## Elemental crystals and their calculated elastic constant C13 and elastic constant C33

We consider 8 elemental crystals. Their elastic constant C13 and elastic constant C33 were calculated at the PET-OMat-S level with UPET 0.3.1 and are listed in the table.

| crystal | structure | C13 (GPa) | C33 (GPa) |
|---|---|---|---|
| As | R-3m | 31 | 48 |
| Mg | hcp | 17 | 57 |
| Ga | I4/mmm | 41 | 58 |
| Cu | hcp | 92 | 245 |
| Pd | hcp | 115 | 251 |
| Nb | P6/mmm | 109 | 302 |
| Pt | hcp | 213 | 329 |
| Re | hcp | 222 | 550 |

In general, the elastic constant C33 is higher where the elastic constant C13 is higher, with some exceptions. An example that departs from the trend is As. Its elastic constant C13 of 31 GPa lies above the 17 GPa of Mg, yet its elastic constant C33 is lower: 48 GPa against 57 GPa. Among these crystals, Re has the highest elastic constant C13, 222 GPa, and Mg the lowest, 17 GPa.